For 10 crystals of four elements, we collect here the band gap on the k-point mesh and net spin moment per atom as calculated with r2SCAN using VASP 6.6.1. The geometries were taken from an earlier relaxation carried out with PBE+U. Zero stands for any gap under 0.1 eV. The mean atomic mass is included for reference. It follows from the formula and is not an outcome of the calculations.

| crystal | mean atomic mass (u) | gap on the k-point mesh (eV) | net moment per atom (μB) |
|---|---|---|---|
| CrCoCuO4 (Cmcm) | 34.07 | 0.0 | 0.57 |
| Li3CrP2O8 (C2/m) | 18.77 | 2.3 | 0.21 |
| NaMnW2O8 (P2/c) | 47.80 | 0.8 | 0.00 |
| Sr3Li2V4O13 (I4/mmm) | 31.30 | 0.0 | 0.09 |
| Hf2MnCdO6 (Pmc2_1) | 62.03 | 2.6 | 0.00 |
| Na3Fe2BiO6 (C2/m) | 40.47 | 1.6 | 0.00 |
| K3YMn2O6 (Pnnm) | 34.34 | 0.9 | 0.00 |
| KMn4Fe3O12 (Im-3) | 30.92 | 0.0 | 0.05 |
| Li3Ni2SbO6 (C2/m) | 29.66 | 2.7 | 0.33 |
| Na4CoP2O8 (P-1) | 22.72 | 1.8 | 0.20 |

The mean atomic mass of CrCoCuO4, 34.07 u, is close to that of K3YMn2O6, 34.34 u. Their net spin moment per atom values, however, are clearly apart (0.57 μB for CrCoCuO4 and 0.00 μB for K3YMn2O6). There is a general trend for the net spin moment per atom to be smaller where the mean atomic mass is higher. Still, there are departures from the trend, such as CrCoCuO4 and Na4CoP2O8. Here CrCoCuO4 has the higher mean atomic mass, at 34.07 u against 22.72 u, while its net spin moment per atom is larger, at 0.57 μB against 0.20 μB. Taken as a group, the 4 crystals that contain manganese show a mean net spin moment per atom of 0.01 μB. For the remaining crystals the mean is 0.23 μB.